**Crystals of three elements and their minimum direct gaps**

For 9 crystals of three elements, we calculated the minimum direct gaps with r2SCAN+D4, running the unnamed code. Here is what came out. For the geometry, we relied on structures relaxed earlier with r2SCAN. The mean atomic mass is not a calculated result. It follows directly from the formula.

```
crystal         minimum direct gap (eV)  mean atomic mass (u)
MgCd2Se3 (Cc)                     1.742                    81
In3AsP2 (Imm2)                    0.679                    80
Zn2SeS (R3m)                      2.059                    60
ZnCd2Se3 (Cc)                     1.231                    88
MgSiP2 (I-42d)                    1.617                    29
K2SiF6 (Fm-3m)                    8.601                    24
AlAgO2 (R-3m)                     3.376                    42
Al5As4P (Cm)                      2.294                    47
Al4GaAs5 (Cm)                     2.209                    55
```

Where the minimum direct gap is larger, the mean atomic mass is usually lower. A case that breaks the pattern is Al4GaAs5 next to MgSiP2. Its minimum direct gap is larger, 2.209 eV compared with 1.617 eV, and still its mean atomic mass is higher, 55 u compared with 29 u.